**Calculated densities of states near the Fermi level for crystals of space group P4mm**

We calculated densities of states near the Fermi level for 9 crystals of space group P4mm with WC in FLEUR, and the results are collected in the table below. Before these calculations, the structures were relaxed with a different method, PBE. Mean atomic mass is listed for reference only. It comes from the formula, not from the calculations.

| crystal | DOS within 0.2 eV of the Fermi level (states/eV per atom) | mean atomic mass (u) |
|---|---|---|
| Co3Ni4Cu3 | 1.00 | 60.2 |
| Zr2V2SiGe | 0.49 | 64.2 |
| TiCoCuPd | 0.46 | 69.2 |
| MnFeCo3Pd3 | 0.95 | 75.9 |
| Cd3CoCu3Ag | 0.56 | 86.8 |
| Gd2AlCo2As | 0.88 | 89.0 |
| La2Ga4Pd3Ir | 0.84 | 106.8 |
| La2Pd3IrGe4 | 0.59 | 108.0 |
| Cd3CoAgPt3 | 0.80 | 136.2 |

Of all the crystals listed, Co3Ni4Cu3 has the highest density of states near the Fermi level (1.00 states/eV per atom) and TiCoCuPd the lowest (0.46 states/eV per atom). Knowing the density of states near the Fermi level of a crystal here tells you little about its mean atomic mass.